**Crystals that contain nickel: formation energy and density of states near the Fermi level**

In the table below, 9 crystals that contain nickel are listed together with their formation energy and density of states near the Fermi level, which were calculated with r2SCAN using VASP 6.6.1.

| crystal | structure | formation energy (eV/atom) | DOS within 0.2 eV of the Fermi level (states/eV per atom) |
|---|---|---|---|
| Al4CoNiRu2 | I4/mmm | −0.688 | 0.5 |
| CaNiH3 | cubic perovskite | −0.521 | 0.2 |
| Ni2Pd2Si3Ge | Pm | −0.403 | 0.3 |
| In3Ni2Au | Cmmm | −0.232 | 0.5 |
| NbCo2Ni | P4/mmm | −0.124 | 0.3 |
| FeCo3Ni3 | R3m | 0.004 | 0.9 |
| MnCo3Ni | R3m | 0.019 | 0.7 |
| InNi2Au | F-43m | 0.033 | 0.6 |
| Ni3Ag2Sn2 | Cm | 0.079 | 0.6 |

FeCo3Ni3 is found to have the highest density of states near the Fermi level in the table (0.9 states/eV per atom), while CaNiH3 has the lowest (0.2 states/eV per atom). A higher density of states near the Fermi level tends to go with a higher formation energy in this table. This does not hold for FeCo3Ni3 and Ni3Ag2Sn2. The density of states near the Fermi level of FeCo3Ni3 is higher (0.9 states/eV per atom against 0.6 states/eV per atom), but its formation energy is lower (0.004 eV/atom against 0.079 eV/atom).